A table of formation energy, effective electron mass and volume per atom for crystals that contain zinc

The table below collects the formation energy, effective electron mass and volume per atom for 8 crystals that contain zinc, computed with LDA in CP2K. The mean atomic mass column isn't a calculated result, since it simply follows from the formula.

```
crystal	structure	formation energy (eV/atom)	electron mass (mₑ)	mean atomic mass (u)	volume per atom (Å³)
V2Zn2O7	C2/m	-2.26	1.29	31.3	11.624
ZnCdC2O6	R-3	-1.61	0.74	29.8	10.037
CaZnO2	C2/m	-2.37	0.35	34.4	11.377
Zn2Al2GaInO8	C2/m	-2.38	0.28	35.5	10.250
MgZnO2	Pmc2_1	-2.19	0.26	30.4	11.643
MgZn2CdSeS3	Cm	-0.91	0.15	55.3	21.735
Mg2Zn2CdSe5	I-4m2	-0.83	0.11	68.7	24.497
MgZn3Te2Se2	P3m1	-0.59	0.08	79.2	25.653
```

If we look down the effective electron mass column, V2Zn2O7 has the largest effective electron mass, 1.29 mₑ, while MgZn3Te2Se2 has the smallest effective electron mass, 0.08 mₑ. Broadly, crystals with a larger effective electron mass have a smaller volume per atom, though not every pair follows this.

Take V2Zn2O7 and Zn2Al2GaInO8, though. The effective electron mass of V2Zn2O7 is larger, 1.29 mₑ to 0.28 mₑ, but its volume per atom, at 11.624 Å³, is larger than the 10.250 Å³ of Zn2Al2GaInO8. On average, the 4 crystals that contain magnesium come to an effective electron mass of 0.15 mₑ, while the remaining crystals average 0.67 mₑ.